Here we report the volume per atom and density for 20 elemental crystals, all calculated with PBE using VASP 6.6.1.

\begin{tabular}{lrr}
\hline
crystal & volume per atom (Å³) & density (g/cm³) \\
\hline
Au (Cmcm) & 17.99 & 18.2 \\
N (diamond) & 9.13 & 2.5 \\
Mo (C2/c) & 16.12 & 9.9 \\
Li (Fm-3m) & 24.00 & 0.5 \\
Ge (Immm) & 19.34 & 6.2 \\
Si (Ia-3) & 18.43 & 2.5 \\
La (Pm-3n) & 36.88 & 6.3 \\
As (C2) & 24.34 & 5.1 \\
Ba (I4/mcm) & 64.82 & 3.5 \\
Pb (Fmmm) & 35.10 & 9.8 \\
As (Pm-3n) & 19.64 & 6.3 \\
Sc (P-6m2) & 24.65 & 3.0 \\
Sb (Im-3m) & 35.17 & 5.7 \\
Ag (Ia-3) & 25.27 & 7.1 \\
Pt (diamond) & 24.00 & 13.5 \\
Be (Fmmm) & 7.88 & 1.9 \\
Os (P4/nmm) & 14.34 & 22.0 \\
C (P4\_232) & 7.35 & 2.7 \\
Na (R-3) & 39.60 & 1.0 \\
Cu (C2/m) & 12.04 & 8.8 \\
\hline
\end{tabular}

The table's largest volume per atom belongs to Ba (64.82 Å³), its smallest to C (7.35 Å³). In these data, the volume per atom does not follow the density in any clear way. Density in g/cm³ is 1.6605 times the mean atomic mass in u, divided by the volume per atom in Å³.